## Distance to the site's neighbours and maximum gap near the Fermi level for point defects in crystals that contain tellurium

Listed below are 10 point defects in crystals that contain tellurium. For each, the distance to the site's neighbours and maximum gap near the Fermi level were calculated with r2SCAN+rVV10, using VASP 6.6.1.

```
crystal      crystal structure                                                                defect  mean distance to neighbours (Å)  max. gap near the Fermi level (eV)
GeSb2Te2Se2                R3m                                             S-doped, cell of 28 atoms                             2.97                                 0.6
Ga2TeSe                 P6_3mc  Sb-doped, +0.8% biaxial strain in the (0001) plane, cell of 32 atoms                             2.62                                 0.5
WTeSe                    P-6m2                                            Nb-doped, cell of 24 atoms                             2.77                                 0.3
Sc2Ge2Te5                P-3m1                                            As-doped, cell of 36 atoms                             2.74                                 0.6
W3MoTe8                   Imm2                                                              6.25% Bi                             2.86                                 0.6
GeBi2Te4                   R3m                                                                25% As                             2.99                                 0.4
Cd3HgTe4                   R3m                                            Cl-doped, cell of 32 atoms                             2.88                                 0.4
Ge2Sb2Te5                P-3m1                                                                 5% Cl                             2.97                                 0.4
GeBi4Te7                 P-3m1                                            Pb-doped, cell of 36 atoms                             3.21                                 0.6
Mo2Te3S                   Imm2                                                              8.33% Bi                             2.87                                 0.2
```

Knowing the distance to the site's neighbours of a crystal here gives no clear hint about its maximum gap near the Fermi level. Among these crystals, the distance to the site's neighbours is largest for Pb-doped GeBi4Te7 (3.21 Å). It is smallest for Sb-doped Ga2TeSe (2.62 Å).